Crystals of space group P-3c1: formation energy and lattice parameter c

This entry collects formation energy and lattice parameter c of 6 crystals of space group P-3c1. We calculated everything with PBE+U, using VASP 6.6.1. The mean atomic mass doesn't depend on the calculations at all. It follows from the formula.

| crystal | formation energy (eV/atom) | c (Å) | mean atomic mass (u) |
|---|---|---|---|
| SrCr2Si2O8 | −2.788 | 16.367 | 28.9 |
| CaCr2Si2O8 | −2.778 | 15.830 | 25.2 |
| MgCr2Si2O8 | −2.656 | 15.018 | 24.0 |
| CaCr2Ge2O8 | −2.243 | 15.971 | 32.1 |
| Ta2Ni4O9 | −2.232 | 14.200 | 49.4 |
| MgNi2Ge2O8 | −1.691 | 14.520 | 31.9 |

Lattice parameter c and formation energy tend to move in opposite directions here: where the lattice parameter c is larger, the formation energy is mostly lower. Compare CaCr2Ge2O8 with CaCr2Si2O8: lattice parameter c is 15.971 Å and 15.830 Å, formation energy is −2.243 eV/atom and −2.778 eV/atom. So CaCr2Ge2O8 has the larger lattice parameter c but the higher formation energy. Splitting the table: the 3 crystals that contain silicon average 15.738 Å in lattice parameter c, the rest 14.897 Å.